### Volume per atom, band gap and formation energy for a set of crystals of three elements

Calculated volume per atom, band gap and formation energy are given for 8 crystals of three elements. The calculations used AM05 and were run in SIESTA.

| crystal | volume per atom (Å³) | band gap (eV) | formation energy (eV/atom) |
|---|---|---|---|
| HfWO5 (I4mm) | 19.115 | 1.4 | −2.637 |
| CuScO2 (P4/mmm) | 10.344 | 0.0 | −1.884 |
| ScAlN2 (R-3m) | 9.784 | 0.7 | −1.779 |
| NbSO (Cmmm) | 15.234 | 0.0 | −1.700 |
| Y3CCl5 (P-62m) | 22.729 | 0.9 | −1.320 |
| Na2NiO2 (I4/mmm) | 19.028 | 0.7 | −1.037 |
| CaZnTe2 (P-31m) | 27.872 | 0.0 | −0.792 |
| Cs3KAu4 (Im-3m) | 35.938 | 0.3 | −0.185 |

The largest volume per atom in the table belongs to Cs3KAu4 (35.938 Å³), the smallest to ScAlN2 (9.784 Å³). There is a tendency for the formation energy to be higher in crystals whose volume per atom is larger, with some exceptions.

HfWO5 and ScAlN2 do not follow this tendency. HfWO5 has the larger volume per atom (19.115 Å³ against 9.784 Å³), but its formation energy (−2.637 eV/atom) is lower than that of ScAlN2 (−1.779 eV/atom). The 4 crystals that contain oxygen have a mean volume per atom of 15.930 Å³. For the others the mean is 24.081 Å³. The volume per atom of HfWO5 (19.115 Å³) is close to that of Na2NiO2 (19.028 Å³), while their formation energies differ markedly: −2.637 eV/atom against −1.037 eV/atom.